The table lists distance to the site's neighbours, maximum gap near the Fermi level and change in volume per atom for 13 point defects in crystals that contain tellurium, all calculated with PBE+D3(BJ) in GPAW.

| crystal | crystal structure | defect | mean distance to neighbours (Å) | max. gap near the Fermi level (eV) | change in volume (%) |
|---|---|---|---|---|---|
| W2TeSe3 | Pmn2_1 | 8.33% I | 2.797 | 0.519 | 1.319 |
| Ga4TeSe2S | P3m1 | 6.25% Sn | 2.657 | 0.246 | 0.967 |
| Mo2TeSe3 | Pmn2_1 | Nb-doped, cell of 24 atoms | 2.657 | 0.487 | 0.519 |
| W3MoTe4Se4 | Pmm2 | 12.5% Bi | 2.865 | 0.562 | 0.265 |
| WMoTeS3 | P3m1 | 8.33% Cl | 2.523 | 0.286 | 0.089 |
| MoTeSe | P-6m2 | Cl-doped, cell of 24 atoms | 2.500 | 0.366 | −0.254 |
| PbBi2Sb2Te7 | P3m1 | Cd-doped, cell of 36 atoms | 3.046 | 0.388 | −0.747 |
| Mo4TeS7 | Pm | 25% Re | 2.495 | 0.237 | −1.090 |
| WMoTe2Se2 | P-6m2 | As-doped, cell of 24 atoms | 2.548 | 0.337 | −1.234 |
| Bi2Sb2Te5S | Cm | Mg-doped, cell of 30 atoms | 2.969 | 0.502 | −1.319 |
| Bi2TeSe2 | R-3m | 14.3% As | 3.038 | 0.511 | −1.367 |
| WTeSe | P6_3mc | P-doped, cell of 24 atoms | 2.412 | 0.210 | −1.375 |
| Ga2TeSe | P3m1 | As-doped, cell of 32 atoms | 2.445 | 0.215 | −2.319 |

On the whole, a larger maximum gap near the Fermi level went with a larger distance to the site's neighbours in this table. W2TeSe3 with 8.33% I and Cd-doped PbBi2Sb2Te7 did not fit the tendency. W2TeSe3 with 8.33% I had the larger maximum gap near the Fermi level, 0.519 eV against 0.388 eV, and still the smaller distance to the site's neighbours, 2.797 Å against 3.046 Å. The tendency also failed for Cl-doped MoTeSe compared with Ga4TeSe2S with 6.25% Sn: the maximum gap near the Fermi level was 0.366 eV for Cl-doped MoTeSe and 0.246 eV for Ga4TeSe2S with 6.25% Sn, so Cl-doped MoTeSe had the larger maximum gap near the Fermi level, but the distance to the site's neighbours of Cl-doped MoTeSe (2.500 Å) was smaller than that of Ga4TeSe2S with 6.25% Sn (2.657 Å).